This step of the workflow collects the change in volume per atom and distance to the site's neighbours of 10 point defects in crystals that contain arsenic, each calculated with PET-OMat-S using UPET.

```
crystal,crystal structure,defect,change in volume (%),mean distance to neighbours (Å)
NbAsO5,P4/nmm,"Si-doped, cell of 28 atoms",-1.515,1.639
In4As3P,Cm,16.7% Si,-0.546,2.607
Al2Ga6As7P,P3m1,"Zn-doped, cell of 48 atoms",-0.194,2.465
B2AsN,C2/m,"12.5% O, +3% biaxial strain in the (010) plane",-0.155,1.578
Ga2In4As4PN,C222,25% S,-0.004,2.575
Ga6AsP5,Pm,8.33% Ge,0.336,2.409
AlGa2AsP2,P3m1,"S-doped, cell of 24 atoms",0.502,2.494
Ga3In3As5P,Pmm2,20% S,0.595,2.613
In2AsP,P3m1,25% Ge,1.773,2.644
Li2Mg3As2Se,P4/mmm,16.7% Sb,4.112,2.864
```

As a general tendency, the distance to the site's neighbours and the change in volume per atom rise together: crystals whose distance to the site's neighbours is larger usually have a larger change in volume per atom. One exception is In4As3P with 16.7% Si compared with Ga6AsP5 with 8.33% Ge: its distance to the site's neighbours is larger, 2.607 Å against 2.409 Å, but its change in volume per atom of -0.546 % is smaller than the 0.336 % of Ga6AsP5 with 8.33% Ge. The two ends of the change in volume per atom column are Li2Mg3As2Se with 16.7% Sb, whose value of 4.112 % is the largest, and Si-doped NbAsO5, whose value of -1.515 % is the smallest.